## Calculated density, mean nearest-neighbour distance and formation energy for crystals of space group Pm-3m that contain mercury

I ran 7 crystals of space group Pm-3m that contain mercury through VASP at the PBE level. The table gives their density, mean nearest-neighbour distance and formation energy. The mean atomic mass is not a result of the runs. It comes from the formula.

```
crystal    mean atomic mass (u)  density (g/cm³)  mean nearest-neighbour distance (Å)  formation energy (eV/atom)
Fe3HgC                    76.03           10.418                                 2.13                       0.200
HgPd3C                   106.37           11.933                                 2.27                       0.127
Ni3HgC                    77.74           11.017                                 2.10                       0.092
Hg3SI                    152.15            8.008                                 2.93                       0.013
Li12Ag3Hg                 37.97            3.727                                 2.79                      -0.192
Li12AgHg3                 49.56            4.757                                 2.81                      -0.257
Cd3HgO4                   75.23            8.904                                 2.41                      -0.791
```

Mean nearest-neighbour distance and density tend to go opposite ways. Where the mean nearest-neighbour distance is larger, the density is usually lower. Hg3SI and Li12Ag3Hg go against this. Hg3SI has the larger mean nearest-neighbour distance of the two (2.93 Å against 2.79 Å), but its density is higher: 8.008 g/cm³ against 3.727 g/cm³.